Listed are 19 crystals that contain gold with their Young's modulus, volume per atom and density, as calculated with PET-OMat-S in UPET. The mean atomic mass column follows directly from each formula and was not calculated.

```
crystal	Young's modulus (GPa)	volume per atom (Å³)	density (g/cm³)	mean atomic mass (u)
Ag2AuRu (Pmm2)	118.63	16.71	12.76	128.4
CuAu2Pt3Sn6 (P-3m1)	61.10	21.50	11.29	146.2
NiAgAu2Sn2 (Cmcm)	44.43	19.97	11.06	133.0
CuAgAu3Sn3 (P3m1)	42.95	21.96	10.57	139.8
VZn2Au (P4/mmm)	108.45	15.10	10.41	94.7
AuPdGe2 (Pmn2_1)	66.28	18.03	10.33	112.2
NiAuSb2 (P-3m1)	80.14	20.90	9.91	124.8
AlFeAu2O4 (R-3m)	194.45	11.66	9.63	67.6
Ni5AuSn6 (R-3)	93.75	18.40	9.04	100.2
Na4Au3PdPb4 (C222)	31.60	24.78	9.04	134.8
AuPtGe2Sn6 (P1)	51.09	24.00	8.65	125.0
In4AgAu (P4/mmm)	46.35	25.22	8.38	127.4
Y2AgAuSb4 (P-4m2)	79.51	24.46	8.23	121.2
KEuAu2As2 (P-3m1)	50.69	26.22	7.76	122.5
CdAuGe8 (Cmmm)	37.73	21.69	6.82	89.0
KScAl2Au2 (Cm)	47.00	22.27	6.61	88.7
Cu2AuAsSe3S (Cm)	29.25	22.67	6.12	83.5
AlGa3Au2P6 (Cm)	68.01	20.95	5.39	68.0
CsLi2AuS2 (C2/m)	13.73	32.57	3.47	68.0
```

Crystals with a higher Young's modulus mostly have a smaller volume per atom. An exception: the Young's modulus of Y2AgAuSb4 is higher than that of NiAgAu2Sn2 (79.51 GPa against 44.43 GPa), whereas its volume per atom is larger (24.46 Å³ against 19.97 Å³). AlFeAu2O4 has the highest Young's modulus in the table, 194.45 GPa. The lowest Young's modulus, 13.73 GPa, belongs to CsLi2AuS2. The mean Young's modulus is 103.15 GPa for the 3 crystals that contain aluminium and 59.73 GPa for the remainder. Not all of these crystals are necessarily possible to make. Calculations like these do not decide this, and some exist only on paper.